Calculated elastic constant C12, lattice parameter c and elastic constant C11 of crystals of space group P-62m

Listed are 6 crystals of space group P-62m and their elastic constant C12, lattice parameter c and elastic constant C11. The calculations used LDA and were carried out in SIESTA 5.4.2.

| crystal | C12 (GPa) | c (Å) | C11 (GPa) |
|---|---|---|---|
| Mg4AsBr5 | 42.77 | 5.35 | 46.13 |
| Mg4AsBr3Cl2 | 47.43 | 5.34 | 53.29 |
| Mg4AsCl5 | 50.60 | 5.07 | 54.63 |
| NaCaP | 25.98 | 4.23 | 93.79 |
| MgAuP | 119.28 | 3.86 | 152.56 |
| MgAgP | 84.10 | 3.88 | 162.89 |

MgAuP has the highest elastic constant C12 in the table, 119.28 GPa. The lowest elastic constant C12 belongs to NaCaP, at 25.98 GPa. Where the elastic constant C12 is higher, the lattice parameter c is mostly smaller.

Not every crystal fits. Mg4AsBr3Cl2 has the higher elastic constant C12 (47.43 GPa, against 25.98 GPa for NaCaP) but the larger lattice parameter c (5.34 Å, against 4.23 Å). Crystals that contain phosphorus, 3 in all, average 76.45 GPa in elastic constant C12, against 46.93 GPa for the rest.